Below are the maximum shift of a host atom, defect formation energy and density of states near the Fermi level of 6 point defects in crystals that contain oxygen, as calculated using PBEsol in Quantum ESPRESSO.

| crystal | crystal structure | defect | max. shift of a host atom (Å) | defect formation energy (eV) | DOS within 0.4 eV of the Fermi level (states/eV per atom) |
|---|---|---|---|---|---|
| RuO2 | P4_2/mnm | B interstitial, cell of 25 atoms | 0.325 | -1.4 | 0.5 |
| Ba2TiNbO6 | P4/mmm | O interstitial, cell of 31 atoms | 1.025 | -0.3 | 0.1 |
| BaMoO3 | cubic perovskite | Mo vacancy, cell of 34 atoms | 0.200 | 1.3 | 0.3 |
| Ru4Pb4O13 | F-43m | Pb vacancy, cell of 41 atoms | 0.206 | 2.0 | 0.5 |
| Zr6P2O | C2/m | Zr vacancy (15-fold site), cell of 26 atoms | 0.102 | 3.1 | 0.6 |
| BaNb3O6 | R3m | O vacancy, cell of 29 atoms | 0.157 | 5.2 | 0.4 |

Broadly, maximum shift of a host atom and defect formation energy move in opposite directions: where the maximum shift of a host atom is larger, the defect formation energy is usually lower. This does not hold for every pair. The O interstitial in Ba2TiNbO6 has the larger maximum shift of a host atom (1.025 Å against 0.325 Å for the B interstitial in RuO2), yet its defect formation energy is higher: -0.3 eV against -1.4 eV. All defects are taken as neutral. Energies refer to exchange of atoms with the pure elements.